For 9 antimony-doped crystals, the change in volume per atom, distance to the site's neighbours and maximum gap near the Fermi level below were calculated with r2SCAN+rVV10 in the unnamed plane-wave code.

| crystal | crystal structure | defect | change in volume (%) | mean distance to neighbours (Å) | max. gap near the Fermi level (eV) |
|---|---|---|---|---|---|
| GeSnBi4Te8 | C2/m | Sb-doped, cell of 28 atoms | -1.532 | 3.0103 | 0.5 |
| AlGaCu2Se4 | I-4 | Sb-doped, cell of 32 atoms | 1.538 | 2.5356 | 0.8 |
| Sc4C3 | I-43d | Sb-doped, cell of 28 atoms | 1.601 | 2.1941 | 0.8 |
| BeS | zinc blende | Sb-doped, cell of 54 atoms | 1.858 | 2.3413 | 2.0 |
| Si3Ge11 | Cm | Sb-doped, cell of 28 atoms | 1.956 | 2.6328 | 0.6 |
| AlAgHg2S4 | I-42m | Sb-doped, cell of 32 atoms | 2.115 | 2.6660 | 1.0 |
| CdAg2SiS4 | Pmn2_1 | Sb-doped, cell of 32 atoms | 2.452 | 2.4867 | 0.8 |
| SiO2 | I-42d | Sb-doped, cell of 48 atoms | 2.502 | 1.9827 | 3.1 |
| GeSnO4 | Cmmm | Sb-doped, cell of 24 atoms | 5.156 | 2.0245 | 1.2 |

Of these, Sb-doped SiO2 has the largest maximum gap near the Fermi level (3.1 eV) and Sb-doped GeSnBi4Te8 the smallest maximum gap near the Fermi level (0.5 eV). Where the maximum gap near the Fermi level is larger, the distance to the site's neighbours tends to be smaller. The tendency does not hold for Sb-doped AlAgHg2S4 against Sb-doped AlGaCu2Se4. With a maximum gap near the Fermi level of 1.0 eV against 0.8 eV, Sb-doped AlAgHg2S4 still has a distance to the site's neighbours of 2.6660 Å, which is larger than the 2.5356 Å of Sb-doped AlGaCu2Se4.